## Point defects in crystals that contain phosphorus: maximum atomic spin moment and density of states near the Fermi level

This table holds 6 point defects in crystals that contain phosphorus. The maximum atomic spin moment and density of states near the Fermi level shown for each were calculated with PBE in GPAW.

```
crystal     crystal structure                                               defect  max. spin moment of an atom (μB)  DOS within 0.4 eV of the Fermi level (states/eV per atom)
MnPTe3                      –                    Be-doped, sheet, cell of 30 atoms                               3.6                                                        0.5
TiMnP2                  P-3m1                                               25% Se                               2.8                                                        0.7
Fe2P                    P-62m                           Se-doped, cell of 27 atoms                               2.2                                                        0.9
FeNiP                   P-62m                  Fe-on-Ni antisite, cell of 27 atoms                               1.7                                                        0.7
Li4Fe3MoP4               Amm2  Li vacancy (next to 4 Fe and 5 P), cell of 23 atoms                               1.5                                                        0.5
CaCo2P2                I4/mmm                         Ca vacancy, cell of 24 atoms                               0.5                                                        0.6
```

In this table, density of states near the Fermi level and maximum atomic spin moment are not related in any clear way. The largest maximum atomic spin moment in the table belongs to Be-doped MnPTe3 (3.6 μB), the smallest to the Ca vacancy in CaCo2P2 (0.5 μB).